I ran CHGNet 0.3.0 calculations in the chgnet package for 11 crystals of two elements, and the table gives the resulting densities. Unlike the other columns, the mean atomic mass came from the formula alone.

| crystal | mean atomic mass (u) | density (g/cm³) |
|---|---|---|
| BaSn5 (P6/mmm) | 121.8 | 6.2 |
| FeSi (P2_13) | 42.0 | 6.4 |
| LaNi3 (R-3m) | 78.7 | 8.5 |
| MnNi (CsCl type) | 56.8 | 7.6 |
| TiO2 (P2_1/c) | 26.6 | 4.3 |
| CaTl3 (Cu3Au type) | 163.3 | 9.3 |
| CdTe (rock salt) | 120.0 | 6.9 |
| FeS (R-3m) | 44.0 | 5.4 |
| WO3 (P6/mmm) | 58.0 | 6.1 |
| ZnO (zinc blende) | 40.7 | 5.4 |
| ScB2 (P6/mmm) | 22.2 | 3.6 |

- Crystals with a higher density mostly had a higher mean atomic mass as well.
- MnNi and BaSn5 did not fit this. The density of MnNi was higher (7.6 g/cm³ against 6.2 g/cm³), but its mean atomic mass was lower, 56.8 u against 121.8 u.
- Although the atoms of BaSn5 were heavier on average, its density was lower than that of MnNi. The volume per atom explained this: 32.71 Å³ for BaSn5 compared with 12.39 Å³ for MnNi. Since density is mass over that volume, the extra room outweighed the heavier atoms.
- The comparison of FeSi with WO3 was one more case that did not follow the trend. The density was higher for FeSi, at 6.4 g/cm³ compared with 6.1 g/cm³ for WO3, yet the mean atomic mass of FeSi was lower, at 42.0 u compared with 58.0 u.
- FeSi had the lighter atoms, yet WO3 was less dense. The reason was the larger volume per atom of WO3, 15.71 Å³ compared with 10.94 Å³, since density is the mean atomic mass divided by the volume per atom.